Values of Fermi velocity, volume per atom and density of states near the Fermi level for 7 crystals of four elements follow. They were calculated with MS2 in VASP.

```
crystal   structure  mean Fermi velocity (×10⁵ m/s)  volume per atom (Å³)  DOS within 0.2 eV of the Fermi level (states/eV per atom)
KNdMgHg       F-43m                             1.7                  32.0                                                      2.156
NaNdMgHg      F-43m                             1.5                  26.7                                                      2.023
AlCuAgRh      F-43m                             6.9                  13.9                                                      0.442
GaBSbAs        P3m1                             8.5                  19.3                                                      0.407
AlNiCuAg      F-43m                             8.7                  13.0                                                      0.391
GaInSbN        Pmm2                             7.7                  20.6                                                      0.278
AlGaSbN        Pmm2                             8.7                  18.2                                                      0.237
```

The largest volume per atom belongs to KNdMgHg, at 32.0 Å³. The smallest volume per atom belongs to AlNiCuAg, at 13.0 Å³. Where the Fermi velocity is higher, the volume per atom is mostly smaller. GaBSbAs is an exception: its Fermi velocity is higher than that of AlCuAgRh (8.5 ×10⁵ m/s against 6.9 ×10⁵ m/s), yet its volume per atom is larger (19.3 Å³ against 13.9 Å³). The mean volume per atom is 15.0 Å³ among the 3 crystals that contain aluminium and 24.6 Å³ among the others.